Notes on crystals of space group P-6m2: density of states near the Fermi level and volume per atom

We look at 11 crystals of space group P-6m2 in this table. The density of states near the Fermi level and volume per atom were calculated with r2SCAN, using VASP.

| crystal | DOS within 0.2 eV of the Fermi level (states/eV per atom) | volume per atom (Å³) |
|---|---|---|
| TiWN2 | 0.16 | 10.0 |
| Ta4WN5 | 0.22 | 10.7 |
| Co4NiGe | 0.97 | 11.3 |
| Mn6PtIr | 0.72 | 11.5 |
| Cu7Rh | 0.37 | 13.0 |
| Al6CoPt | 0.32 | 14.7 |
| InCuAu2 | 0.26 | 17.6 |
| Cu2AuSn | 0.41 | 17.6 |
| CuAu2Sn | 0.33 | 19.8 |
| ThLuAl6 | 0.21 | 20.0 |
| MgHfHg6 | 0.45 | 21.5 |

Of all crystals here, MgHfHg6 has the largest volume per atom: 21.5 Å³. TiWN2 has the smallest volume per atom: 10.0 Å³. Sort the crystals by the volume per atom, and the density of states near the Fermi level shows no clear pattern. The 3 crystals that contain gold have a mean volume per atom of 18.3 Å³. For the others the mean is 14.1 Å³.